Exercise: volume per atom and density of crystals of space group P3m1

The volume per atom and density of 14 crystals of space group P3m1 are given below. These values come from calculations with rev-vdW-DF2 in VASP 6.6.1. The mean atomic masses require no calculation. They are taken from the formulas.

```json
[
  {"crystal": "Re4Te5Se3", "volume per atom (Å³)": 23.8, "density (g/cm³)": 9.429, "mean atomic mass (u)": 135},
  {"crystal": "HfWSe2S2", "volume per atom (Å³)": 21.1, "density (g/cm³)": 7.666, "mean atomic mass (u)": 97},
  {"crystal": "Mo4Te3Se5", "volume per atom (Å³)": 22.2, "density (g/cm³)": 7.234, "mean atomic mass (u)": 97},
  {"crystal": "Ta2Mo2Se7S", "volume per atom (Å³)": 21.0, "density (g/cm³)": 7.508, "mean atomic mass (u)": 95},
  {"crystal": "ZrTi3Te3Se5", "volume per atom (Å³)": 24.2, "density (g/cm³)": 5.785, "mean atomic mass (u)": 84},
  {"crystal": "HfTiSe2S2", "volume per atom (Å³)": 21.8, "density (g/cm³)": 5.681, "mean atomic mass (u)": 75},
  {"crystal": "Nb3Ge2Sn3C4", "volume per atom (Å³)": 18.6, "density (g/cm³)": 6.168, "mean atomic mass (u)": 69},
  {"crystal": "ZrTiSn2Se4S4", "volume per atom (Å³)": 23.7, "density (g/cm³)": 4.787, "mean atomic mass (u)": 68},
  {"crystal": "MoSnSeS3", "volume per atom (Å³)": 21.1, "density (g/cm³)": 5.104, "mean atomic mass (u)": 65},
  {"crystal": "Cu2SeS", "volume per atom (Å³)": 18.4, "density (g/cm³)": 5.368, "mean atomic mass (u)": 60},
  {"crystal": "Zr2HfVS8", "volume per atom (Å³)": 21.0, "density (g/cm³)": 4.411, "mean atomic mass (u)": 56},
  {"crystal": "Ga8P3N5", "volume per atom (Å³)": 16.9, "density (g/cm³)": 4.425, "mean atomic mass (u)": 45},
  {"crystal": "Al4In2SbN5", "volume per atom (Å³)": 14.5, "density (g/cm³)": 5.052, "mean atomic mass (u)": 44},
  {"crystal": "AlIn2B3N6", "volume per atom (Å³)": 10.9, "density (g/cm³)": 4.739, "mean atomic mass (u)": 31}
]
```

There is a general trend between the volume per atom and the mean atomic mass. It is not strict, but a larger volume per atom mostly means a higher mean atomic mass. An example against the trend is ZrTiSn2Se4S4 compared with Ta2Mo2Se7S. With 23.7 Å³ against 21.0 Å³, ZrTiSn2Se4S4 has the larger volume per atom. Its mean atomic mass, however, is lower: 68 u against 95 u. Next, compare ZrTi3Te3Se5 with HfWSe2S2. This comparison also goes against the tendency. The volume per atom is 24.2 Å³ for ZrTi3Te3Se5 and 21.1 Å³ for HfWSe2S2, so the volume per atom of ZrTi3Te3Se5 is larger. The mean atomic mass is 84 u for ZrTi3Te3Se5 and 97 u for HfWSe2S2. Thus the mean atomic mass of ZrTi3Te3Se5 is lower than that of HfWSe2S2. Take Re4Te5Se3 (volume per atom 23.8 Å³) and ZrTi3Te3Se5 (volume per atom 24.2 Å³). These values are close. The mean atomic masses, 135 u and 84 u, are not.